Films with (0001) faces: surface energy, work function, density of states near the Fermi level and mean nearest-neighbour distance

Below are 9 films with (0001) faces with their surface energy, work function, density of states near the Fermi level and mean nearest-neighbour distance, all calculated with LDA using CP2K.

```
crystal,crystal structure,film,surface energy (J/m²),work function (eV),DOS within 0.2 eV of the Fermi level (states/eV per atom),mean nearest-neighbour distance (Å)
Ag(0001),P6_3/mmc,16.4 Å,1.17,4.9,0.287,2.84
Cu2Sn3(0001),P6_3/mmc,6.3 Å,0.86,4.3,0.598,2.62
Zr(0001),hcp,10.2 Å,1.88,4.6,1.534,3.01
VSi2(0001),P6_222,10.5 Å,2.56,4.6,0.865,2.45
In(0001),P6_3/mmc,5.4 Å,0.48,4.3,0.645,3.27
Sb(0001),R-3m,18.4 Å,0.33,4.5,0.108,2.90
Al(0001),P6_3/mmc,7.1 Å,0.94,3.9,0.362,2.79
Sc(0001),hcp,5.1 Å,1.35,3.5,2.765,2.97
Y(0001),hcp,8.4 Å,1.19,3.6,2.059,3.39
```

The surface energy ranges from 0.33 J/m² for Sb(0001) to 2.56 J/m² for VSi2(0001). Crystals with a higher density of states near the Fermi level mostly have a higher surface energy. An exception: In(0001) has a higher density of states near the Fermi level than Ag(0001) (0.645 states/eV per atom against 0.287 states/eV per atom), and still its surface energy of 0.48 J/m² is lower than that of Ag(0001), 1.17 J/m². Likewise, Sc(0001) has a higher density of states near the Fermi level than VSi2(0001), 2.765 states/eV per atom compared with 0.865 states/eV per atom, and still its surface energy is lower, 1.35 J/m² compared with 2.56 J/m².